### Mean nearest-neighbour distance, density and density of states near the Fermi level of crystals of space group Cmm2

Using GPAW at the PBE level, we obtained the mean nearest-neighbour distance, density and density of states near the Fermi level of 9 crystals of space group Cmm2, as listed below.

| crystal | mean nearest-neighbour distance (Å) | density (g/cm³) | DOS within 0.2 eV of the Fermi level (states/eV per atom) |
|---|---|---|---|
| Nb2WMo3 | 2.7493 | 11.048 | 0.5 |
| Nb2WMo | 2.7477 | 11.458 | 0.7 |
| TaAgW2 | 2.7452 | 16.092 | 0.6 |
| ReMo | 2.7075 | 15.238 | 0.9 |
| Si5Sn2Pb | 2.5090 | 4.633 | 0.1 |
| Zn3Cd3Te2C2 | 2.3054 | 6.555 | 0.2 |
| Ta2NbMoC4 | 2.2349 | 10.998 | 0.7 |
| Si3Ge2PbC2 | 2.1210 | 5.499 | 0.3 |
| TaSi3Ge2C2 | 2.0574 | 5.662 | 0.4 |

A higher density is, for most entries, accompanied by a higher density of states near the Fermi level. For TaAgW2 and Nb2WMo, the trend does not hold: the density is 16.092 g/cm³ for TaAgW2 and 11.458 g/cm³ for Nb2WMo, whereas the density of states near the Fermi level is 0.6 states/eV per atom and 0.7 states/eV per atom, respectively, so the density of states near the Fermi level of TaAgW2 is lower.